For 12 crystals of space group R3m that contain tin, the volume per atom and density were calculated with PBEsol. The program used was the unnamed code. The table below shows the results.

```
crystal,volume per atom (Å³),density (g/cm³)
Sn4Te3S5,26.726,5.271
SiSn9,33.293,5.469
ZrTiSn2O6,13.350,5.877
Cu4SnP10,17.578,4.299
Si3Ge2Sn5,27.572,4.957
GeSn3,31.788,5.599
MnZn4Sn,15.711,7.666
CdSnSe2,28.452,5.677
GeSn,28.809,5.514
CdSnSb2,34.333,5.739
Si7Ge3Sn4,24.288,4.343
Si8GeSnC10,11.011,4.043
```

- Among these crystals, the density ranges from 4.043 g/cm³ for Si8GeSnC10 to 7.666 g/cm³ for MnZn4Sn.
- In this table, the density and the volume per atom show no clear relation.
- Density is the mean atomic mass divided by the volume per atom. With the mass in u and the volume in Å³, multiplying the quotient by 1.6605 gives the density in g/cm³.
- Split the table in two groups. The 4 crystals that contain silicon have a mean density of 4.703 g/cm³, and all others have a mean of 5.705 g/cm³.